### Elastic constant C12 and mean nearest-neighbour distance computed for crystals that contain yttrium

For 14 crystals that contain yttrium, the elastic constant C12 and mean nearest-neighbour distance were calculated at the SevenNet-l3i5 level using SevenNet 0.13.0. The results are collected in the following table.

| crystal | C12 (GPa) | mean nearest-neighbour distance (Å) |
|---|---|---|
| BaYAs (I4/mmm) | 39 | 2.9769 |
| LaYCu2Sb4 (P4mm) | 52 | 2.9175 |
| YInP2 (P4/mmm) | 66 | 2.7965 |
| YAgSe2 (P3m1) | 40 | 2.7400 |
| KYF4 (R-3m) | 43 | 2.3258 |
| Ce2LuYO6 (P3m1) | 130 | 2.3028 |
| LaY2TiO6 (P3m1) | 216 | 2.2408 |
| YSc2N3 (I4/mmm) | 84 | 2.2376 |
| Sr2YNbO6 (P4/mmm) | 69 | 2.2139 |
| Y2AuO4 (I4/mmm) | 159 | 2.1993 |
| LuYSc2O6 (P3m1) | 155 | 2.1749 |
| YScTi2O6 (P3m1) | 185 | 2.1096 |
| Y2TiAlO6 (P4/mmm) | 174 | 2.0250 |
| Y2CdSiO6 (R-3) | 129 | 1.9604 |

The elastic constant C12 is highest for LaY2TiO6 and lowest for BaYAs, at 216 GPa and 39 GPa respectively. A higher elastic constant C12 mostly goes with a smaller mean nearest-neighbour distance in this table. The trend does not hold for every pair. LaY2TiO6 has the higher elastic constant C12 (216 GPa against 129 GPa), yet its mean nearest-neighbour distance is larger than that of Y2CdSiO6 (2.2408 Å against 1.9604 Å). The mean elastic constant C12 is 192 GPa over the 3 crystals that contain titanium and 88 GPa over the rest.